### Electron affinity, surface energy and ionisation energy of films with (10-10) faces that contain selenium: calculated values

Calculated values of the electron affinity, surface energy and ionisation energy are reported here for 10 films with (10-10) faces that contain selenium. All calculations were carried out in GPAW 26.7.0 at the PBE level.

```
crystal,crystal structure,film,electron affinity (eV),surface energy (J/m²),ionisation energy (eV)
Zn2SeS(10-10),P6_3mc,3.4 Å,3.54,0.25,5.78
ZnPbSeS(10-10),P6_3mc,3.4 Å,3.82,0.22,5.25
Cd6Te5Se(10-10),P31m,6.9 Å,3.88,0.20,5.55
Pb3Te2Se(10-10),P-3m1,3.9 Å,4.01,0.42,4.15
Cd6TeSe2S3(10-10),P31m,6.5 Å,4.03,0.27,5.79
MgCd2Se3(10-10),P6_3mc,11.3 Å,4.37,0.29,5.81
HgSe(10-10),P3_221,4.9 Å,4.39,0.36,5.27
MgCdSe2(10-10),P6_3mc,11.2 Å,4.55,0.42,5.74
CdSe(10-10),wurtzite,15.2 Å,4.70,0.25,5.70
Hg2SeS(10-10),P6_3mc,11.3 Å,5.14,0.18,5.43
```

The electron affinity ranges from 3.54 eV for Zn2SeS(10-10) to 5.14 eV for Hg2SeS(10-10). In this set, the electron affinity and the surface energy appear to be unrelated.